Covered here: 14 point defects in crystals that contain nitrogen, each with its outward shift of the neighbours and maximum shift of a host atom as calculated by PET-OMat-S in UPET 0.3.1.

```
crystal    crystal structure                                                                     defect  mean outward shift of neighbours (Å)  max. shift of a host atom (Å)
Nb2CN                  P-3m1  C-on-N antisite, +2% biaxial strain in the (0001) plane, cell of 36 atoms                                   0.0                           0.02
ScGaInN3                P3m1                        N vacancy (next to 3 In and 3 Sc), cell of 23 atoms                                   0.0                           0.09
Sc2InN3                 C2/m                                        Sc-on-In antisite, cell of 24 atoms                                  −0.1                           0.08
ZnSiN2                  R-3m                                        Si-on-Zn antisite, cell of 28 atoms                                   0.0                           0.08
ZrN                rock salt                                               Zr vacancy, cell of 31 atoms                                   0.1                           0.06
ScAlN2                  P3m1                                               Al vacancy, cell of 35 atoms                                   0.4                           0.43
Sc2AlInN4               Pmm2                                               In vacancy, cell of 31 atoms                                   0.0                           0.08
HfTi2N3                P-3m1                                 N vacancy (next to 6 Ti), cell of 23 atoms                                   0.1                           0.09
Si3Ge3N8                  Cc                                 Ge vacancy (site 1 of 3), cell of 27 atoms                                   0.3                           0.77
YSc2InN4                P2/m                                         In-on-Y antisite, cell of 32 atoms                                   0.0                           0.04
ZrHf4N5                 C2/m                                 Hf vacancy (site 1 of 2), cell of 29 atoms                                   0.1                           0.12
Ti4C3N                  R-3m                            N-on-C antisite (site 2 of 2), cell of 32 atoms                                   0.0                           0.01
Sc2AlN3                P-3m1                                        Sc-on-Al antisite, cell of 24 atoms                                   0.1                           0.07
GaAlN2                  P3m1                 Ga-on-N antisite (next to 3 Al and 1 Ga), cell of 36 atoms                                   0.3                           0.35
```

The Ge vacancy in Si3Ge3N8 has the largest maximum shift of a host atom in the table, at 0.77 Å, and the N-on-C antisite in Ti4C3N the smallest, at 0.01 Å. Across the table, outward shift of the neighbours mostly increases along with maximum shift of a host atom, so a larger maximum shift of a host atom tends to mean a larger outward shift of the neighbours. The N vacancy in ScGaInN3 and the Zr vacancy in ZrN run against this tendency: the N vacancy in ScGaInN3 has the larger maximum shift of a host atom of the two (0.09 Å against 0.06 Å), yet its outward shift of the neighbours is smaller (0.0 Å against 0.1 Å).